Table of elastic constant C33 and elastic constant C11 for crystals that contain yttrium

For 15 crystals that contain yttrium, the elastic constant C33 and elastic constant C11 were calculated with PET-OMAD-S using UPET, and the results are collected in the table below.

```
crystal    structure  C33 (GPa)  C11 (GPa)
Y3Mg2In        P-3m1      104.3      92.43
Y5Bi3       P6_3/mcm      110.4     112.88
Y2TlP3         P-6m2      156.8     116.10
YH2Cl         P6/mmm      243.1     127.40
KYCu10        P6/mmm      179.8     142.56
YMg2AsC         P4mm       78.0     175.96
YAgO2       P6_3/mmc      263.8     179.46
Y6GaPbC2      P4/mmm      181.6     180.95
YAuO2       P6_3/mmc      285.5     182.69
LuYO3           P3m1      202.3     222.80
Y2ScGaN4         R3m      347.9     312.12
YSc2InN4       I-4m2      330.4     325.72
Y2Sc2GaN5        R3m      369.2     338.58
YZrN2           R-3m      350.4     372.85
YSc4N5        I4/mmm      404.9     397.07
```

YSc4N5 tops the table for elastic constant C11 with 397.07 GPa, while Y3Mg2In comes last with 92.43 GPa. As a rule, though not in every case, the elastic constant C33 is higher where the elastic constant C11 is higher. The tendency does not hold for YMg2AsC and Y2TlP3. The elastic constant C11 is 175.96 GPa for YMg2AsC and 116.10 GPa for Y2TlP3, while the elastic constant C33 is 78.0 GPa and 156.8 GPa respectively, so the elastic constant C33 of YMg2AsC is lower. The 5 crystals that contain nitrogen have a mean elastic constant C11 of 349.27 GPa, compared with 153.32 GPa for the rest. A near-identical elastic constant C11, 175.96 GPa for YMg2AsC and 179.46 GPa for YAgO2, does not bring a similar elastic constant C33. The values are 78.0 GPa and 263.8 GPa.